**Single layers: band gap and mean nearest-neighbour distance**

The band gap and mean nearest-neighbour distance of 13 single layers are given below. Each value is a calculated result. The calculations used PBE in Quantum ESPRESSO 7.5.

| crystal | band gap (eV) | mean nearest-neighbour distance (Å) |
|---|---|---|
| HgBr2 | 2.09 | 2.681 |
| W3Se2S4 | 1.74 | 2.446 |
| Mo3SeS5 | 1.64 | 2.425 |
| Pb2SeS | 1.44 | 2.760 |
| Cr2I5Cl | 1.19 | 2.606 |
| Ge3SeS5 | 0.57 | 2.439 |
| Sc2GeS4 | 0.37 | 2.511 |
| Y8Cl7F | 0.00 | 2.666 |
| Zr2HfPtTe8 | 0.00 | 2.829 |
| CuSnO2 | 0.00 | 2.028 |
| NiBiSbTe4 | 0.00 | 2.904 |
| TiMo2Se3S3 | 0.00 | 2.458 |
| VSnSe4 | 0.00 | 2.561 |

The mean nearest-neighbour distance hardly differs between W3Se2S4 and TiMo2Se3S3. It is 2.446 Å and 2.458 Å. The band gap is clearly different, at 1.74 eV and 0.00 eV. No clear link between the mean nearest-neighbour distance and the band gap appears in this table.